Table of ionisation energy, electron affinity and minimum direct gap for films that contain germanium

The following data cover 9 films that contain germanium. For each, the table gives the ionisation energy, electron affinity and minimum direct gap, calculated with PBE in SIESTA 5.4.2. All structures were first relaxed with PBEsol. Only then were the listed properties calculated, with a different method.

| crystal | crystal structure | film | ionisation energy (eV) | electron affinity (eV) | minimum direct gap (eV) |
|---|---|---|---|---|---|
| Si3Ge2C(100) | I-4m2 | 7.3 Å, H-capped | 4.1 | 3.551 | 0.5 |
| Si2Ge3Sn(010) | Imm2 | 12.1 Å, H-capped | 4.1 | 3.411 | 0.7 |
| SiGe(100) | Imm2 | 7.9 Å, H-capped | 4.6 | 3.316 | 1.3 |
| Si3Ge2(001) | C2/m | 10.6 Å, H-capped | 4.7 | 3.599 | 1.1 |
| GeSn(110) | zinc blende | 4.3 Å, H-capped | 4.8 | 3.119 | 2.0 |
| TiGeO4(001) | P-42_1m | 17.6 Å | 5.4 | 3.939 | 1.4 |
| MgGeO3(001) | C2/c | 5.1 Å | 6.2 | 3.367 | 2.9 |
| HfGeO4(010) | P2_1/m | 7.8 Å | 7.1 | 3.063 | 4.1 |
| ZrGeO4(001) | I4_1/a | 10.5 Å | 7.3 | 3.576 | 3.8 |

The largest minimum direct gap in the table belongs to HfGeO4(010) (4.1 eV). The smallest minimum direct gap belongs to Si3Ge2C(100) (0.5 eV). The minimum direct gap and the ionisation energy tend to go together here. Where the minimum direct gap is larger, the ionisation energy is mostly higher as well. Compare SiGe(100) with Si3Ge2(001): the minimum direct gap of SiGe(100) is larger (1.3 eV against 1.1 eV), while its ionisation energy is lower (4.6 eV against 4.7 eV). This runs against the tendency.